# Table of band gap and basal-plane lattice thermal conductivity at 300 K for crystals of space group P3m1

The table lists band gap and basal-plane lattice thermal conductivity at 300 K for 8 crystals of space group P3m1, calculated at the PBEsol level with the unnamed plane-wave code.

| crystal | band gap (eV) | basal-plane lattice thermal conductivity at 300 K (W/(m K)) |
|---|---|---|
| In6Sb2AsP3 | 0.0 | 9.7 |
| Cd2HgSe3 | 0.0 | 2.3 |
| Ga5InN6 | 0.8 | 110.2 |
| Zn2Cd2TeS3 | 0.0 | 2.5 |
| B3SbAsP | 0.4 | 199.5 |
| InCuSe2 | 0.0 | 5.5 |
| Al5InSb6 | 0.6 | 16.0 |
| AlGa7N8 | 2.1 | 127.2 |

The band gap tends to follow the basal-plane lattice thermal conductivity at 300 K: a higher basal-plane lattice thermal conductivity at 300 K usually comes with a larger band gap. Compare B3SbAsP with Ga5InN6: the basal-plane lattice thermal conductivity at 300 K is 199.5 W/(m K) against 110.2 W/(m K), while the band gap is 0.4 eV against 0.8 eV, so the band gap of B3SbAsP is smaller despite its higher basal-plane lattice thermal conductivity at 300 K.

The band gaps here come from PBEsol, which usually gives smaller values than measurement.